This table lists 7 films with (001) faces. For each one it gives the surface energy relative to the bulk and H2, band gap and ionisation energy. All values were calculated with PBE in Quantum ESPRESSO.

```
crystal,crystal structure,film,surface energy against bulk and H2 (J/m²),band gap (eV),ionisation energy (eV)
SiGeSn2(001),C2/m,"15.0 Å, H-capped",0.7,0.24,4.43
Ge(001),diamond,"17.3 Å, H-capped",0.6,0.35,4.50
Sn(001),diamond,"10.0 Å, H-capped",0.6,0.37,4.84
Si4Ge(001),C2/m,"8.3 Å, H-capped",0.4,1.51,5.04
Si3Ge(001),Cmcm,"5.9 Å, H-capped",0.1,1.53,4.83
Si(001),diamond,"6.8 Å, H-capped",0.5,1.69,5.31
Si2Ge(001),C2/m,"3.8 Å, H-capped",0.1,1.94,4.99
```

Now compare the surface energy relative to the bulk and H2 with the band gap. A higher surface energy relative to the bulk and H2 mostly comes with a smaller band gap. Here's an exception. The surface energy relative to the bulk and H2 of Si(001), 0.5 J/m², is higher than the 0.4 J/m² of Si4Ge(001). Even so, the band gap of Si(001) is larger: 1.69 eV, where Si4Ge(001) has 1.51 eV.